### Calculated band gap and elastic constant C33 of crystals that contain calcium

Listed here are 8 crystals that contain calcium together with their band gap and elastic constant C33, as calculated in GPAW at the PBEsol level.

```
crystal    structure  band gap (eV)  C33 (GPa)
CaIn2Si2        P4mm          0.000      63.20
CaCuO2        P4/mmm          0.000     189.33
CaMg2BiAs       P3m1          0.572      73.33
CaC2          I4/mmm          1.039     254.61
CaPbO2         P-6m2          1.421     247.44
BaCaO2         P-6m2          2.543     233.89
CsRbCa2I6     P4/mmm          3.553      38.36
BaCa2F6        P-3m1          6.674     123.42
```

Within this set, the band gap and the elastic constant C33 vary largely independently of each other. Of the crystals listed, CaC2 has the highest elastic constant C33 (254.61 GPa) and CsRbCa2I6 the lowest (38.36 GPa). Averaged over the 3 crystals that contain oxygen, the elastic constant C33 is 223.55 GPa, compared with 110.58 GPa for the others. As is usual for PBEsol, the calculated band gaps are likely to be smaller than those measured.